### Calculated volume per atom and lattice parameter b for crystals of space group Pm that contain selenium

We consider 14 crystals of space group Pm that contain selenium. Their volume per atom and lattice parameter b were calculated with VASP at the PBE+D3(BJ) level and are listed below. The column with the mean atomic mass requires no calculation, since it is determined by the formula alone.

```
crystal	mean atomic mass (u)	volume per atom (Å³)	b (Å)
Bi4Sb4Te11Se	140	32.08	4.31
In2Sb2Te5Se	119	29.95	4.23
GaSb3Te5Se	115	29.37	4.12
Bi4Sb3AsTe6Se6	126	29.23	4.18
ScBiSb2Te3Se3	112	28.76	4.10
Sb2As2Te3Se3	101	27.57	3.99
Sb2P2Te3Se3	93	26.60	3.91
Zr3TiSe6S2	72	22.85	3.65
TaSnSeS3	79	22.32	3.56
HfTiSe3S	83	21.78	3.57
HfPtSe3S	107	21.37	3.68
W3MoTe2Se3S3	103	20.07	3.29
ReW3Se6S2	106	19.21	3.24
Mo4TeSe2S5	69	18.68	3.22
```

The lattice parameter b ranges from 3.22 Å for Mo4TeSe2S5 to 4.31 Å for Bi4Sb4Te11Se. In general, a larger volume per atom goes together with a larger lattice parameter b. An exception is TaSnSeS3. Its volume per atom of 22.32 Å³ exceeds the 21.37 Å³ of HfPtSe3S, but its lattice parameter b, 3.56 Å, is smaller than that of HfPtSe3S, 3.68 Å. Averaged over the 7 crystals that contain sulfur, the lattice parameter b is 3.46 Å. For the remaining crystals the mean is 4.12 Å.